# Point defects in crystals that contain silicon: maximum shift of a host atom and outward shift of the neighbours

The data set covers 12 point defects in crystals that contain silicon. For each crystal it gives maximum shift of a host atom and outward shift of the neighbours, calculated with SevenNet-0 using SevenNet.

```
crystal     crystal structure                                             defect  max. shift of a host atom (Å)  mean outward shift of neighbours (Å)
Si9Ge                     R3m                Si-on-Ge antisite, cell of 40 atoms                          0.052                                −0.048
SiGe2Sn                   R3m                Ge-on-Si antisite, cell of 28 atoms                          0.067                                 0.056
SrSi2                I4_1/amd                       Sr vacancy, cell of 29 atoms                          0.098                                −0.001
TaSiC2                    R3m                       Ta vacancy, cell of 27 atoms                          0.142                                 0.108
Si3Sn                    P3m1                Si-on-Sn antisite, cell of 36 atoms                          0.190                                −0.182
Ti2Pt2SiGe              P-4m2                Pt-on-Ge antisite, cell of 24 atoms                          0.200                                 0.117
Si3Ge2                   C2/m         Si vacancy (site 3 of 3), cell of 29 atoms                          0.278                                −0.226
CaSi2                  P4_332                       Ca vacancy, cell of 23 atoms                          0.296                                −0.024
Si2GeSn3N8                 Pm  Sn-on-Si antisite (site 2 of 2), cell of 28 atoms                          0.323                                 0.238
Si2Ge3Sn                 Imm2                       Sn vacancy, cell of 29 atoms                          0.489                                −0.385
Si3GeO8                  Pmmm          O vacancy (site 3 of 4), cell of 35 atoms                          0.755                                −0.168
Li2SiO3                Cmc2_1                Li-on-Si antisite, cell of 48 atoms                          0.844                                −0.020
```

The maximum shift of a host atom ranges from 0.052 Å for the Si-on-Ge antisite in Si9Ge to 0.844 Å for the Li-on-Si antisite in Li2SiO3. The outward shift of the neighbours does not follow the maximum shift of a host atom in any clear way here.